Computed values for crystals that contain antimony: Poisson's ratio, transverse speed of sound and Young's modulus

The table lists the Poisson's ratio, transverse speed of sound and Young's modulus of 10 crystals that contain antimony, calculated with MACE-MPA-0 in MACE.

<table>
<tr><th>crystal</th><th>structure</th><th>Poisson's ratio</th><th>transverse speed of sound (km/s)</th><th>Young's modulus (GPa)</th></tr>
<tr><td>Mn3Fe3SbP2</td><td>P-6</td><td>0.324</td><td>2.566</td><td>133</td></tr>
<tr><td>ScSb</td><td>rock salt</td><td>0.246</td><td>2.731</td><td>101</td></tr>
<tr><td>Al2Ga2SbP3</td><td>Pm</td><td>0.290</td><td>3.194</td><td>98</td></tr>
<tr><td>Al4SbAsP2</td><td>Cm</td><td>0.313</td><td>3.223</td><td>89</td></tr>
<tr><td>AlGa4Sb2As3</td><td>Cm</td><td>0.279</td><td>2.395</td><td>73</td></tr>
<tr><td>GaIn5SbAs4P</td><td>Pm</td><td>0.316</td><td>2.016</td><td>56</td></tr>
<tr><td>Ga6Bi5Sb</td><td>Pmm2</td><td>0.317</td><td>1.660</td><td>50</td></tr>
<tr><td>GaInSb2</td><td>P4/mmm</td><td>0.330</td><td>1.659</td><td>49</td></tr>
<tr><td>Bi2SbAs5Te6</td><td>Pm</td><td>0.294</td><td>1.465</td><td>37</td></tr>
<tr><td>CsSbH2O4</td><td>P2_1</td><td>0.310</td><td>1.442</td><td>19</td></tr>
</table>

The highest Young's modulus belongs to Mn3Fe3SbP2, at 133 GPa. The lowest Young's modulus belongs to CsSbH2O4, at 19 GPa. Crystals with a higher Young's modulus tend to have a higher transverse speed of sound as well, though not without exception. The trend does not hold for Mn3Fe3SbP2 and Al4SbAsP2. Although Mn3Fe3SbP2 has the higher Young's modulus, 133 GPa compared with 89 GPa, its transverse speed of sound of 2.566 km/s is lower than that of Al4SbAsP2, 3.223 km/s. If we take only the 4 crystals that contain phosphorus, the mean Young's modulus is 94 GPa. The crystals outside this group give a mean of 55 GPa.